Data set of crystals of space group Pm-3m: volume per atom, density and density of states near the Fermi level

For 6 crystals of space group Pm-3m we calculated the volume per atom, density and density of states near the Fermi level with OFR2, using VASP 6.6.1, and collected the results in the table below. Keep in mind that the mean atomic mass is fixed by the formula alone and is not a calculated result.

```
crystal  volume per atom (Å³)  density (g/cm³)  mean atomic mass (u)  DOS within 0.2 eV of the Fermi level (states/eV per atom)
Sr3GaO                  26.31             4.40                 69.72                                                        1.0
Zn3SnO                  15.48             7.10                 66.17                                                        0.4
Ba3GaO                  30.80             5.37                 99.54                                                        1.0
Cd3SnO                  19.95             7.86                 94.39                                                        0.4
Ti3VN4                   9.27             5.61                 31.32                                                        0.6
Ca3GaO                  21.30             3.21                 41.19                                                        0.7
```

- Of the crystals listed, Ba3GaO has the largest volume per atom (30.80 Å³) and Ti3VN4 the smallest (9.27 Å³).
- Across the table, a higher density of states near the Fermi level tends to go with a larger volume per atom.
- Compare Ti3VN4 with Cd3SnO. Although Ti3VN4 has the higher density of states near the Fermi level (0.6 states/eV per atom, against 0.4 states/eV per atom), its volume per atom of 9.27 Å³ is smaller than the 19.95 Å³ of Cd3SnO.
- Take the series Ca3GaO 21.30 Å³, Sr3GaO 26.31 Å³, Ba3GaO 30.80 Å³. One element is replaced by the next one down its group each time, and each step raises the volume per atom.
- Averaging the volume per atom over the 3 crystals that contain gallium gives 26.14 Å³. The same average over the other crystals gives 14.90 Å³.